In this section we compare 12 films that contain arsenic. With r2SCAN in VASP 6.6.1, we calculate their density of states near the Fermi level, surface energy and work function, which the table lists.

```
crystal           crystal structure    film  DOS within 0.2 eV of the Fermi level (states/eV per atom)  surface energy (J/m²)  work function (eV)
TaNbAsP(010)                   Imm2  10.2 Å                                                        0.5                   2.65               4.683
TaAsP(010)                     C2/m   5.0 Å                                                        0.6                   1.94               4.676
ZrCuSiAs(100)                P4/nmm   7.3 Å                                                        0.4                   1.72               4.585
Sc6As2S(110)                   C2/m  14.1 Å                                                        1.1                   1.48               3.424
MoAs2(010)                     C2/m   6.6 Å                                                        0.6                   1.47               4.642
WAs(110)                     I4_1md   3.5 Å                                                        0.8                   1.41               4.541
Sc5As4Se(110)                  I4/m  18.1 Å                                                        0.2                   1.22               3.755
LaNi2As2(101)                I4/mmm   7.6 Å                                                        0.8                   0.97               4.537
CaAs(10-10)                   P-62m  11.3 Å                                                        0.2                   0.97               3.210
SrCu2As2(100)                I4/mmm   4.1 Å                                                        0.4                   0.87               3.408
Y4ScAs5(001)                   I4/m   8.5 Å                                                        0.0                   0.73               3.828
SrAl2GaAs(11-20)               P3m1   6.4 Å                                                        0.3                   0.71               3.762
```

The largest work function we find is that of TaNbAsP(010), 4.683 eV, and the smallest work function is that of CaAs(10-10), 3.210 eV. As a rule, the table shows a higher surface energy for crystals whose work function is larger. Compared with Sc6As2S(110), LaNi2As2(101) goes against the trend. It has a larger work function, 4.537 eV instead of 3.424 eV, and still its surface energy of 0.97 J/m² is lower than the 1.48 J/m² of Sc6As2S(110).